The numbers below are calculated, not measured. They give formation energy, band gap and effective electron mass for 17 crystals that contain antimony, from PBEsol runs in GPAW. The mean atomic mass follows from the formula alone. The calculations don't give it. One caveat: some of these crystals exist only on paper. Whether all of them can be made is not shown by these calculations.

```
crystal	structure	formation energy (eV/atom)	mean atomic mass (u)	band gap (eV)	electron mass (mₑ)
Li18SbAs5	P-62m	-0.6844	26	0.52	0.278
K2NbSbO6	Fm-3m	-2.1406	39	2.44	0.349
LaMg2SbO6	R-3	-2.4560	41	3.50	0.438
Y4TaNb2SbO16	C2	-3.0881	46	3.27	2.641
AgSbF4	Pmn2_1	-1.7782	51	2.25	0.608
Mg2SbCl	R3m	-0.6754	51	0.56	0.286
TaSbO5	Cmcm	-1.8931	55	0.98	0.431
Al4SbAs3	P3m1	-0.3232	57	0.59	0.143
Al4In8SbAsP10	Cm	-0.2896	64	0.66	0.092
Li2AgSbBr6	Fm-3m	-0.7926	72	0.54	0.262
Al3InSb3As	R3m	-0.1543	79	0.54	0.144
NaSbTeSe	P2/m	-0.5055	88	0.45	0.150
Al3Ga2InSb6	Cm	-0.1167	89	0.38	0.040
YNiSb	half-Heusler	-0.9605	90	0.31	0.762
LiSbTe2	R-3m	-0.4408	96	0.67	0.147
LiSbTe2	Fd-3m	-0.4410	96	0.90	0.199
Sb4SeS3I4	Pm	-0.4325	97	1.20	0.401
```

If you sort by effective electron mass, the formation energy mostly drops as you go. A larger effective electron mass tends to mean a lower formation energy. The trend breaks for Sb4SeS3I4 and Li2AgSbBr6. Their effective electron masses are 0.401 mₑ and 0.262 mₑ, their formation energies −0.4325 eV/atom and −0.7926 eV/atom. So Sb4SeS3I4 has the larger effective electron mass but a higher formation energy. Al3Ga2InSb6 has the smallest effective electron mass here, 0.040 mₑ. At the other end is Y4TaNb2SbO16, with 2.641 mₑ.